We calculated the net spin moment per atom and degree of spin polarisation near the Fermi level of 14 crystals that contain manganese with PBEsol, using GPAW, and collected the results in the table. Mean atomic masses were taken from the formulas, not from the calculations.

| crystal | mean atomic mass (u) | net moment per atom (μB) | degree of spin polarisation (%) |
|---|---|---|---|
| Mn3Rh3Sn2 (P4mm) | 89 | 1.06 | 0 |
| Mn3In2Ru3C2 (Pmmm) | 72 | 0.69 | 19 |
| Mn3Fe2Co3 (R-3m) | 57 | 1.79 | 27 |
| Mn4Te3Se (P-6m2) | 85 | 1.82 | 29 |
| Mn3Fe4Ni (C2/m) | 56 | 1.59 | 13 |
| Mn2Co3Pt3 (Pmm2) | 109 | 1.30 | 19 |
| Mn2Cu3 (I4/mmm) | 60 | 1.47 | 41 |
| Mn3Zn2Au (P-3m1) | 82 | 1.73 | 53 |
| Mn3FeSi4 (R3) | 42 | 0.33 | 37 |
| Mn2Pt2SnSb (R3m) | 123 | 1.22 | 25 |
| TiMnGa2 (Pmmm) | 61 | 0.56 | 14 |
| Mn2Co2SiGe (P-6m2) | 55 | 0.86 | 17 |
| MnFeB2 (Pmn2_1) | 33 | 0.76 | 50 |
| Mn2AlAu (Pmmm) | 83 | 1.47 | 44 |

The highest degree of spin polarisation near the Fermi level in the table belongs to Mn3Zn2Au (53 %), the lowest to Mn3Rh3Sn2 (0 %). Sorting by degree of spin polarisation near the Fermi level does not sort the crystals by net spin moment per atom in any clear way, so the two seem unrelated in this table.